# Computed mean nearest-neighbour distance and density for crystals of three elements

Calculated with BEEF-vdW in VASP, the mean nearest-neighbour distance and density of 9 crystals of three elements are collected in the table below.

| crystal | structure | mean nearest-neighbour distance (Å) | density (g/cm³) |
|---|---|---|---|
| Zr4Si3Ge5 | Cm | 2.658 | 6.3 |
| ZrNiSi2 | Pmn2_1 | 2.466 | 5.9 |
| CdHgO2 | Pmmn | 2.404 | 9.7 |
| GaNi5As | P4/mmm | 2.411 | 8.3 |
| GaIn3P4 | Pm-3m | 2.743 | 5.4 |
| TaSiC2 | P6_3mc | 1.967 | 7.8 |
| Ga4SbP3 | P6_3mc | 2.435 | 4.4 |
| Hf3CN2 | Immm | 2.276 | 13.3 |
| Hf2TiC3 | I4/mmm | 2.228 | 10.3 |

Of all entries, GaIn3P4 shows the largest mean nearest-neighbour distance and TaSiC2 the smallest, with 2.743 Å and 1.967 Å respectively. In general, a larger mean nearest-neighbour distance goes with a lower density in this table. The tendency does not hold for Zr4Si3Ge5 and Ga4SbP3. Of the two, Zr4Si3Ge5 has the larger mean nearest-neighbour distance (2.658 Å against 2.435 Å), while its density is higher: 6.3 g/cm³ against 4.4 g/cm³. With a mean nearest-neighbour distance of 2.404 Å for CdHgO2 and 2.435 Å for Ga4SbP3, the two are almost alike in this respect, while their densities of 9.7 g/cm³ and 4.4 g/cm³ differ clearly.